Here are the calculated density and lattice parameter a of 9 crystals of space group P3m1. Method: vdW-DF3-opt1, run in Quantum ESPRESSO.

| crystal | density (g/cm³) | a (Å) |
|---|---|---|
| CaMg2AsP | 2.935 | 4.27 |
| MgZrN2 | 4.722 | 3.27 |
| Cd2HgS3 | 5.718 | 4.15 |
| AsTeI | 5.835 | 4.05 |
| Cd2HgSe3 | 6.426 | 4.32 |
| ZrCuN2 | 6.434 | 3.26 |
| Cd2HgTe3 | 6.443 | 4.62 |
| BiTeI | 6.872 | 4.35 |
| ZrCdN2 | 6.969 | 3.34 |

Knowing the density of a crystal here does not tell much about its lattice parameter a. The lattice parameter a is largest for Cd2HgTe3, with 4.62 Å, and smallest for ZrCuN2, with 3.26 Å.